The table below lists the volume per atom and band gap of 15 crystals of four elements, calculated with LAK in VASP. The mean atomic mass is not a calculated result but follows directly from the chemical formula.

| crystal | structure | volume per atom (Å³) | band gap (eV) | mean atomic mass (u) |
|---|---|---|---|---|
| Na2MgC2O6 | R-3 | 10.247 | 5.34 | 17 |
| Cu2WSnO6 | R-3 | 11.222 | 0.72 | 53 |
| ZrTaCN | R3m | 11.950 | 0.00 | 75 |
| Al2GaInN4 | Pm | 12.112 | 2.39 | 37 |
| CoPd2PtSi4 | Pm | 14.385 | 0.00 | 72 |
| ZrHfSn2O6 | P4/mmm | 14.448 | 2.33 | 60 |
| TaPb2BiO6 | R-3 | 15.654 | 2.43 | 90 |
| NdAuIrSi3 | P-6m2 | 17.728 | 0.00 | 103 |
| Ti4CoIr3Sb4 | P-43m | 19.162 | 1.21 | 110 |
| Si2Ge2SnC | I-4m2 | 19.938 | 0.00 | 55 |
| ZrTiSi2O8 | P-4m2 | 22.024 | 4.54 | 27 |
| Cs2Ga2SO3 | R-3m | 22.555 | 2.96 | 61 |
| AlSbP2Cl2 | P2/m | 23.205 | 0.00 | 47 |
| AlGaCdSe4 | I-4 | 27.212 | 2.37 | 75 |
| Ca2LaSiP | P4mm | 33.494 | 0.28 | 56 |

Among these crystals, Ca2LaSiP shows the largest volume per atom (33.494 Å³), while Na2MgC2O6 shows the smallest (10.247 Å³). For the crystals listed, the volume per atom varies without any clear dependence on the mean atomic mass. With almost equal mean atomic mass values of 55 u and 56 u, Si2Ge2SnC and Ca2LaSiP nevertheless show distinctly different volume per atom values, 19.938 Å³ and 33.494 Å³.